For 8 films with (110) faces, the minimum direct gap, electron affinity and ionisation energy listed here were obtained from calculations with r2SCAN, carried out in the unnamed code. The crystal structures had previously been relaxed with PBEsol, and these calculations were made on the relaxed structures.

| crystal | crystal structure | film | minimum direct gap (eV) | electron affinity (eV) | ionisation energy (eV) |
|---|---|---|---|---|---|
| CdTe(110) | zinc blende | 6.9 Å | 1.96 | 3.5 | 5.46 |
| Ga2AsP(110) | I-42d | 9.8 Å | 1.47 | 4.3 | 5.35 |
| Ga3Sb2As(110) | Cmc2_1 | 8.3 Å | 1.66 | 3.7 | 5.06 |
| PtSnTe4(110) | Imma | 11.4 Å | 0.22 | 4.8 | 4.98 |
| Mg3ZnO4(110) | P4/mmm | 10.6 Å | 3.54 | 1.9 | 4.94 |
| SiGe(110) | C2/c | 9.9 Å, H-capped | 1.97 | 3.3 | 4.92 |
| Ge3Sn(110) | C2/m | 11.9 Å, H-capped | 0.73 | 3.8 | 4.54 |
| ScNiSb(110) | half-Heusler | 14.9 Å | 0.25 | 3.8 | 3.90 |

A tendency is apparent: the electron affinity is mostly smaller in those crystals where the minimum direct gap is larger. An exception is found in Ga2AsP(110) and ScNiSb(110). The minimum direct gap of Ga2AsP(110) is larger (1.47 eV against 0.25 eV), but its electron affinity, at 4.3 eV, is larger than that of ScNiSb(110), at 3.8 eV. Of the crystals in the table, Mg3ZnO4(110) has the largest minimum direct gap, at 3.54 eV, and PtSnTe4(110) the smallest, at 0.22 eV.